**Point defects in crystals that contain niobium: gap between filled and empty levels and defect formation energy**

For 6 point defects in crystals that contain niobium, the gap between filled and empty levels and defect formation energy were computed at the PBEsol level with ABINIT 10.8.3. The table gives the results.

```
crystal,crystal structure,defect,gap between filled and empty levels (eV),defect formation energy (eV)
NbAlPb2O6,P4/mmm,"Pb vacancy, cell of 29 atoms",0.000,4.201
LiNbO3,R3c,"Li vacancy, cell of 39 atoms",0.000,5.192
NbP,I4_1md,"Li interstitial, cell of 37 atoms",0.000,0.963
TaNbO5,Amm2,"O vacancy (next to 1 Nb and 1 Ta), +2.4% biaxial strain in the (001) plane, cell of 27 atoms",0.122,5.611
YNbO4,P2_1,"O vacancy (site 1 of 4), cell of 23 atoms",0.154,5.342
Li2TaNbO6,R-3,"Ta-on-Nb antisite, cell of 40 atoms",2.869,-0.661
```

Knowing the gap between filled and empty levels of a crystal here says little about its defect formation energy. The pure elements serve as the source and sink of atoms for the defect energies, and the defects carry no charge.